Below are the surface energy and ionisation energy of 8 films that contain hafnium. These were computed, not measured. We used PBEsol as run in GPAW 26.7.0.

| crystal | crystal structure | film | surface energy (J/m²) | ionisation energy (eV) |
|---|---|---|---|---|
| ZrHfC2(10-10) | R-3m | 3.8 Å | 3.04 | 3.627 |
| ZrHfO4(010) | Pmmn | 5.4 Å | 1.84 | 4.687 |
| HfPt2TeSe5(010) | Cm | 7.5 Å | 0.87 | 5.281 |
| SrHfO3(100) | I4/mcm | 5.7 Å | 1.19 | 5.337 |
| Sr2HfSnO6(100) | I4/m | 8.5 Å | 1.31 | 6.041 |
| HfSnS4(100) | P2_1 | 18.6 Å | 0.55 | 6.464 |
| CaHfO2F2(11-20) | R3m | 5.5 Å | 0.77 | 7.196 |
| HfTiO4(100) | Pmn2_1 | 5.8 Å | 0.42 | 7.605 |

The surface energy ranged from 0.42 J/m² for HfTiO4(100) to 3.04 J/m² for ZrHfC2(10-10). Surface energy and ionisation energy tended to move in opposite directions. A higher surface energy usually came with a lower ionisation energy. Compare Sr2HfSnO6(100) with HfPt2TeSe5(010). The surface energy of Sr2HfSnO6(100) was 1.31 J/m², that of HfPt2TeSe5(010) was 0.87 J/m². The ionisation energy came to 6.041 eV and 5.281 eV. So the ionisation energy of Sr2HfSnO6(100) was higher, against the tendency.